**Computed maximum gap near the Fermi level and maximum atomic spin moment for point defects in crystals that contain magnesium**

We calculated the maximum gap near the Fermi level and maximum atomic spin moment of 9 point defects in crystals that contain magnesium. The method was HSE06@PBE. The calculations ran in GPAW. The atomic positions and cells had already been relaxed with r2SCAN.

```
crystal	crystal structure	defect	max. gap near the Fermi level (eV)	max. spin moment of an atom (μB)
MgSiN2	Pna2_1	12.5% Sb	2.6	0.1
CsMgCl3	P6_3/mmc	S-doped, cell of 30 atoms	3.7	0.4
Mg4ZnO5	C2/m	Ag-doped, cell of 30 atoms	2.2	0.4
CsMgF3	cubic perovskite	12.5% In	4.5	0.3
RbMgBO3	P6_3/mmc	Ge-doped, cell of 36 atoms	2.5	0.2
Mg2TeSe	Pmn2_1	Sb-doped, cell of 32 atoms	1.3	0.2
Na2MgSe2	Ibam	P-doped, cell of 30 atoms	1.3	0.3
Mg2ZnSe2S	I-4m2	20% As	1.3	0.2
MgSe2	Pa-3	I-doped, cell of 24 atoms	1.1	0.3
```

CsMgF3 with 12.5% In has the largest maximum gap near the Fermi level, with 4.5 eV. I-doped MgSe2 has the smallest, with 1.1 eV. For these crystals, knowing the maximum atomic spin moment does not help to guess the maximum gap near the Fermi level. The mean maximum gap near the Fermi level is 1.2 eV for the 4 crystals that contain selenium. It is 3.1 eV for the others.